# Point defects in crystals that contain sulfur: maximum shift of a host atom and defect formation energy

This table covers 11 point defects in crystals that contain sulfur. Its columns give the maximum shift of a host atom and defect formation energy, computed with PET-OMat-S using UPET 0.3.1.

\begin{tabular}{lrrrr}
\hline
crystal & crystal structure & defect & max. shift of a host atom (Å) & defect formation energy (eV) \\
\hline
MgCdSeS & P3m1 & Mg-on-Cd antisite, cell of 36 atoms & 0.082 & -1.39 \\
LaMo6S8 & R-3 & La-on-Mo antisite, cell of 30 atoms & 0.815 & 0.49 \\
BaTi2Sb2S & P4/mmm & Ti vacancy, cell of 23 atoms & 0.112 & 0.50 \\
Na2S & antifluorite & S vacancy, cell of 47 atoms & 0.105 & 0.78 \\
Pb5Se2S3 & R-3m & S interstitial, cell of 31 atoms & 1.019 & 1.20 \\
Sn2SeS3 & Ima2 & S vacancy (site 2 of 2), cell of 23 atoms & 0.450 & 1.34 \\
Ta5AuS & F-43m & Au vacancy, cell of 27 atoms & 0.179 & 1.76 \\
GaCuS2 & P4/mmm & Cu-on-S antisite (next to 2 Cu and 4 Ga), cell of 32 atoms & 0.096 & 1.80 \\
NaS & P6\_3/mmc & Na vacancy (site 2 of 2), cell of 31 atoms & 0.165 & 2.09 \\
GaMo4Se4S4 & Cm & S vacancy (site 3 of 3), cell of 25 atoms & 0.099 & 3.68 \\
Lu2MnS4 & spinel & C interstitial, cell of 29 atoms & 1.498 & 3.83 \\
\hline
\end{tabular}

The C interstitial in Lu2MnS4 has the highest defect formation energy here, 3.83 eV. The Mg-on-Cd antisite in MgCdSeS has the lowest, -1.39 eV. The defect formation energy and the maximum shift of a host atom do not track each other here. Knowing one tells you little about the other.

Each defect is neutral. The energy is for atoms swapped with the pure elements.